Crystals that contain silicon compared by mean nearest-neighbour distance and minimum direct gap

Below are 13 crystals that contain silicon. Their mean nearest-neighbour distance and minimum direct gap were calculated using PBEsol as implemented in GPAW.

| crystal | structure | mean nearest-neighbour distance (Å) | minimum direct gap (eV) |
|---|---|---|---|
| Si5Ge6Sn | Pmm2 | 2.420 | 0.2 |
| SiGe7 | P-4m2 | 2.442 | 0.3 |
| SiGe4 | C2/m | 2.417 | 0.6 |
| TiSi3C4 | P-4m2 | 1.910 | 1.3 |
| Tl2SiSe3 | P-1 | 2.542 | 1.5 |
| Cd2SiGeO6 | R-3 | 1.906 | 1.8 |
| SiGeSeS3 | P1 | 2.182 | 2.1 |
| Ba6SiGeO10 | I-42m | 2.145 | 3.1 |
| HfSi2GeO8 | P3 | 1.667 | 4.4 |
| Si3GeO8 | P321 | 1.636 | 4.6 |
| LaAlSi2O7 | C2 | 1.724 | 4.7 |
| HfSi2O6 | C222 | 1.665 | 5.2 |
| ZrSi2O6 | C222 | 1.666 | 5.3 |

- In most cases a crystal with a larger mean nearest-neighbour distance has a smaller minimum direct gap.
- The tendency does not hold for Tl2SiSe3 against Si5Ge6Sn: the mean nearest-neighbour distance is larger for Tl2SiSe3 (2.542 Å against 2.420 Å), whereas its minimum direct gap is larger (1.5 eV against 0.2 eV).
- Tl2SiSe3 has the largest mean nearest-neighbour distance in the table (2.542 Å), and Si3GeO8 the smallest mean nearest-neighbour distance (1.636 Å).